For 11 films that contain phosphorus, the table gives the electron affinity and minimum direct gap as calculated with MS2 in GPAW. We relax the crystal structures with PBEsol before these calculations.

\begin{tabular}{lrrrr}
\hline
crystal & crystal structure & film & electron affinity (eV) & minimum direct gap (eV) \\
\hline
GaAlP2(11-20) & R3m & 7.7 Å & 4.28 & 1.938 \\
AlGaAsP(010) & Pmc2\_1 & 13.6 Å & 4.10 & 1.583 \\
GaIn3As2P2(010) & Cm & 6.2 Å & 4.70 & 0.854 \\
Ga3SbAsP(11-20) & P3m1 & 8.1 Å & 4.08 & 1.385 \\
K4ZnAsP(11-20) & R3m & 11.3 Å & 1.99 & 0.828 \\
Al2GaP3(11-20) & P3m1 & 7.7 Å & 4.30 & 1.780 \\
Ga2AsP(110) & – & 8 Å, P at the surface & 4.14 & 1.730 \\
Al4GaP5(100) & I-4 & 13.0 Å & 4.66 & 1.426 \\
GaP(110) & zinc blende & 7.7 Å & 4.19 & 2.113 \\
Ga2PN(11-20) & R3m & 7.0 Å & 4.23 & 1.319 \\
Ga3AsP2(100) & I-4m2 & 7.8 Å & 4.15 & 1.865 \\
\hline
\end{tabular}

Sorting by minimum direct gap does not bring the electron affinity values into any clear order. GaIn3As2P2(010) shows the largest electron affinity in the table, at 4.70 eV, while K4ZnAsP(11-20) has the smallest, at 1.99 eV.